Comparison of layer spacing, minimum direct gap, mean nearest-neighbour distance and electron affinity across sheets that contain oxygen

The table lists the layer spacing, minimum direct gap, mean nearest-neighbour distance and electron affinity of 8 sheets that contain oxygen, calculated with vdW-DF-C09 in SIESTA 5.4.2.

| crystal | form | layer spacing (Å) | minimum direct gap (eV) | mean nearest-neighbour distance (Å) | electron affinity (eV) |
|---|---|---|---|---|---|
| MgPb3O4 | 2 layers | 4.5741 | 2.50 | 2.15 | 1.896 |
| PbO | 4 layers | 4.8529 | 1.90 | 2.35 | 2.738 |
| YIO | 2 layers | 9.0126 | 3.68 | 2.60 | 2.894 |
| SnO | 3 layers | 4.7695 | 1.84 | 2.26 | 3.751 |
| ZnMoO4 | 2 layers | 6.0469 | 2.66 | 1.85 | 5.145 |
| PtO2 | parallel, O over a deeper O | 3.9196 | 2.01 | 2.04 | 5.623 |
| MoSnO5 | 2 layers | 6.8389 | 2.42 | 1.89 | 5.962 |
| MoO3 | 2 layers | 6.9208 | 2.36 | 1.78 | 6.897 |

Crystals with a larger electron affinity tend to have a smaller mean nearest-neighbour distance. An exception is YIO. With a larger electron affinity than MgPb3O4 (2.894 eV and 1.896 eV), it has the larger mean nearest-neighbour distance (2.60 Å and 2.15 Å).

No crystal in the table exceeds the electron affinity of MoO3, which is 6.897 eV. None falls below that of MgPb3O4, which is 1.896 eV. Dividing the table by whether the crystals contain molybdenum gives 3 crystals with a mean electron affinity of 6.001 eV and a remainder with a mean of 3.380 eV.